### Density and mean nearest-neighbour distance for a set of crystals of space group P3m1

With EAM in LAMMPS, the density and mean nearest-neighbour distance were calculated for 18 crystals of space group P3m1. The table collects the results. Unlike the other columns, the mean atomic mass was not calculated but taken from the formula.

\begin{tabular}{lrrr}
\hline
crystal & density (g/cm³) & mean nearest-neighbour distance (Å) & mean atomic mass (u) \\
\hline
Co9Pd5 & 9.972 & 2.5467 & 75.9 \\
Co7Cu2Ag3 & 9.228 & 2.5411 & 71.9 \\
Co5Ag6Au & 10.704 & 2.6358 & 94.9 \\
Co5CuAg6 & 9.680 & 2.6349 & 83.8 \\
FeNiCu & 8.572 & 2.5088 & 59.4 \\
Co11Pd3 & 9.506 & 2.5113 & 69.1 \\
CoCu & 8.836 & 2.5117 & 61.2 \\
Co3Ni4Cu3 & 8.834 & 2.5043 & 60.2 \\
Co2NiAg & 9.250 & 2.5402 & 71.1 \\
TaWMo & 15.513 & 2.7603 & 153.6 \\
Fe2Co3Ni & 8.522 & 2.5105 & 57.9 \\
Fe3Co10Ni & 8.665 & 2.5035 & 58.3 \\
AlNi2Ag & 7.387 & 2.5814 & 63.1 \\
Ti3Ta2Cu5 & 8.933 & 2.6861 & 82.3 \\
Ti3Ta2 & 9.452 & 2.9122 & 101.1 \\
Al6CoPt3 & 8.392 & 2.5464 & 80.6 \\
CoAg & 9.707 & 2.5898 & 83.4 \\
NiCuMo & 8.797 & 2.5997 & 72.7 \\
\hline
\end{tabular}

On the whole, density follows mean atomic mass: where the mean atomic mass is higher, the density tends to be higher. Against this tendency, Al6CoPt3 has a higher mean atomic mass than CoCu (80.6 u against 61.2 u) but a lower density (8.392 g/cm³ against 8.836 g/cm³).

For Al6CoPt3, the heavier atoms are outweighed by a larger volume per atom: 15.950 Å³ against 11.509 Å³ for CoCu. This is why Al6CoPt3 is the less dense of the two. Likewise, AlNi2Ag has a higher mean atomic mass than Fe3Co10Ni (63.1 u and 58.3 u, respectively), while its density is lower than that of Fe3Co10Ni (7.387 g/cm³ against 8.665 g/cm³). The lower density of AlNi2Ag, despite heavier atoms than in Fe3Co10Ni, comes from the space each atom occupies. In AlNi2Ag this is 14.175 Å³, against 11.164 Å³ in Fe3Co10Ni. Of the entries, 3 contain tantalum. Their mean density is 11.299 g/cm³, while the remaining crystals average 9.070 g/cm³. Of all entries, TaWMo has the highest density (15.513 g/cm³) and AlNi2Ag the lowest (7.387 g/cm³).